### Results for crystals that contain gallium, minimum optical phonon frequency, bulk modulus and mean nearest-neighbour distance

The table lists the minimum optical phonon frequency, bulk modulus and mean nearest-neighbour distance of 9 crystals that contain gallium. All values were calculated with PET-OMat-S+D3(BJ) in UPET 0.3.1.

```
crystal      structure  min. optical phonon at Γ (cm⁻¹)  bulk modulus (GPa)  mean nearest-neighbour distance (Å)
Y2ScGaN4          C2/m                              -34               174.9                                 2.26
Ga2Sb2Te3S3         Cm                               24                25.2                                 2.48
GaIn5Te2Se4         Cm                               33                26.2                                 2.67
GaIn3S4           P3m1                               22                30.0                                 2.49
GaBAsN            Amm2                              156                87.5                                 1.68
Al3Ga2InSb6         Pm                               34                50.5                                 2.67
GaN           wurtzite                              143               174.2                                 1.95
GaInS2            P3m1                               18                32.6                                 2.44
GaIn2P3         Cmc2_1                               56                69.7                                 2.42
```

At the top of the range in bulk modulus stands Y2ScGaN4, with 174.9 GPa. At the bottom stands Ga2Sb2Te3S3, with 25.2 GPa. The bulk modulus and the mean nearest-neighbour distance tend to move in opposite directions. A higher bulk modulus is mostly found with a smaller mean nearest-neighbour distance.

One exception is Al3Ga2InSb6 compared with Ga2Sb2Te3S3: Al3Ga2InSb6 has the higher bulk modulus of the two (50.5 GPa against 25.2 GPa), yet its mean nearest-neighbour distance is larger (2.67 Å against 2.48 Å). The crystals that contain nitrogen number 3. A mean bulk modulus of 145.5 GPa is found for them, against 39.0 GPa for the rest. In the table, imaginary phonon frequencies are given as negative numbers. A negative entry indicates that the structure is not stable in this form. Calculations of this kind do not show whether all of these crystals can be made. Some of them exist only on paper.